### Elastic constant C11 and Debye temperature: values for crystals that contain magnesium

Calculations with PBEsol in VASP 6.6.1 supplied the elastic constant C11 and Debye temperature shown below for 18 crystals that contain magnesium. The mean atomic mass is not a calculated result but follows directly from the formula.

| crystal | structure | C11 (GPa) | mean atomic mass (u) | elastic Debye temperature (K) |
|---|---|---|---|---|
| Cs2Mg2SbP | P4mm | 54.7 | 78 | 202 |
| MgCd2Te2Se | P3m1 | 66.2 | 97 | 176 |
| MgZnAl4Te8 | F-43m | 67.6 | 87 | 224 |
| Mg2TeS | R3m | 68.3 | 52 | 237 |
| Mg3Cd | P6_3/mmc | 79.6 | 46 | 315 |
| Mg2AlAgS4 | I-42m | 81.9 | 39 | 307 |
| LuYMgAl | F-43m | 82.5 | 79 | 300 |
| RbMg4As2P | P4/mmm | 85.1 | 45 | 270 |
| YbMg2Sb2 | P-3m1 | 86.8 | 93 | 251 |
| NaMgP | P4/nmm | 88.3 | 26 | 405 |
| Mg3Zn2CdS6 | P3m1 | 93.8 | 42 | 305 |
| MgAuSn | half-Heusler | 111.3 | 113 | 225 |
| MgCu2 | cubic Laves | 153.4 | 50 | 395 |
| MgAl3Si8 | R-3m | 156.5 | 27 | 541 |
| MgO | wurtzite | 195.3 | 20 | 559 |
| Mg4ZrSnO8 | F-43m | 202.5 | 31 | 554 |
| MgGeO3 | R-3c | 240.6 | 29 | 527 |
| YMgNO | P4/mmm | 292.4 | 36 | 698 |

At one end of the range stands YMgNO, with a Debye temperature of 698 K. At the other stands MgCd2Te2Se, with 176 K. On the whole, the Debye temperature is lower where the mean atomic mass is higher. The tendency does not hold for YMgNO and NaMgP. With a mean atomic mass of 36 u, YMgNO exceeds NaMgP (26 u), while its Debye temperature of 698 K is higher than the 405 K of NaMgP. YbMg2Sb2 and Cs2Mg2SbP also depart from the tendency: YbMg2Sb2 has the higher mean atomic mass (93 u against 78 u), yet its Debye temperature of 251 K is higher than the 202 K of Cs2Mg2SbP. Crystals that contain oxygen, 4 in number, show a mean Debye temperature of 584 K, compared with 297 K for the rest.